Below you will find 9 films that contain phosphorus with their minimum direct gap, electron affinity and ionisation energy, all of them computed with HSE06+D3(BJ) in VASP. The relaxation of the structures was done separately, with PBEsol, before these calculations.

| crystal | crystal structure | film | minimum direct gap (eV) | electron affinity (eV) | ionisation energy (eV) |
|---|---|---|---|---|---|
| AlGaSbP(11-20) | P3m1 | 6.1 Å | 1.427 | 4.413 | 5.4 |
| In3SbP2(100) | I-4m2 | 6.5 Å | 1.340 | 4.386 | 5.0 |
| BP(10-10) | wurtzite | 5.5 Å | 2.538 | 4.238 | 5.9 |
| Al2PN(11-20) | R3m | 5.2 Å | 1.652 | 4.082 | 5.7 |
| Al5As4P(100) | Imm2 | 8.0 Å | 1.905 | 4.049 | 5.9 |
| In3Sb2P(010) | Imm2 | 20.1 Å | 0.874 | 4.041 | 4.9 |
| GaInSbP(11-20) | R3m | 4.2 Å | 2.307 | 3.387 | 5.5 |
| AlGaPN(11-20) | P3m1 | 3.5 Å | 3.551 | 2.750 | 6.3 |
| Na3AlP2(001) | Ibam | 4.5 Å | 1.631 | 1.938 | 3.2 |

AlGaPN(11-20) has the largest minimum direct gap in the table, 3.551 eV, and In3Sb2P(010) the smallest, 0.874 eV. As a rule, a higher ionisation energy goes with a larger minimum direct gap in this table, with some exceptions. This does not hold for In3SbP2(100) and Na3AlP2(001). Although In3SbP2(100) has a higher ionisation energy, 5.0 eV against 3.2 eV, its minimum direct gap of 1.340 eV is smaller than the 1.631 eV of Na3AlP2(001). The 3 crystals that contain gallium have a mean minimum direct gap of 2.428 eV, the others one of 1.657 eV.